# Mean nearest-neighbour distances in a set of crystals that contain tin

The mean nearest-neighbour distances tabulated here were calculated for 14 crystals that contain tin. The calculations used PET-OMat-S and were run in UPET. Of the quantities tabulated, only the mean atomic mass is obtained from the formula rather than calculated.

| crystal | mean nearest-neighbour distance (Å) | mean atomic mass (u) |
|---|---|---|
| AgAu2Sn (P-6m2) | 2.80 | 155.1 |
| TaSn2 (I4/mcm) | 2.91 | 139.5 |
| MnAuSn (half-Heusler) | 2.76 | 123.5 |
| SnSb (I4mm) | 2.92 | 120.2 |
| Sn4Pb2Se3S3 (Pm) | 2.90 | 101.9 |
| Sr2SnBiP2 (P4mm) | 2.71 | 94.1 |
| CuSn (R-3m) | 2.76 | 91.1 |
| WSnC2 (P3m1) | 2.09 | 81.6 |
| SiGe4Sn (Imm2) | 2.51 | 72.9 |
| TiSnPb2O6 (Pmm2) | 2.04 | 67.7 |
| SnS2 (rutile) | 2.53 | 60.9 |
| Zr3Sn3N8 (R3) | 2.07 | 53.0 |
| MgSnP2 (I-42d) | 2.55 | 51.2 |
| Mg2GeSnO6 (Cm) | 1.89 | 33.6 |

In terms of mean nearest-neighbour distance, SnSb (2.92 Å) and Mg2GeSnO6 (1.89 Å) mark the two ends of the range. On balance, a larger mean nearest-neighbour distance goes with a higher mean atomic mass in this set. An exception is SnSb compared with AgAu2Sn: although the mean nearest-neighbour distance of SnSb is larger (2.92 Å against 2.80 Å), its mean atomic mass is lower (120.2 u against 155.1 u). Likewise, MgSnP2 has a larger mean nearest-neighbour distance than WSnC2 (2.55 Å and 2.09 Å respectively), whereas its mean atomic mass, at 51.2 u, is lower than that of WSnC2, at 81.6 u.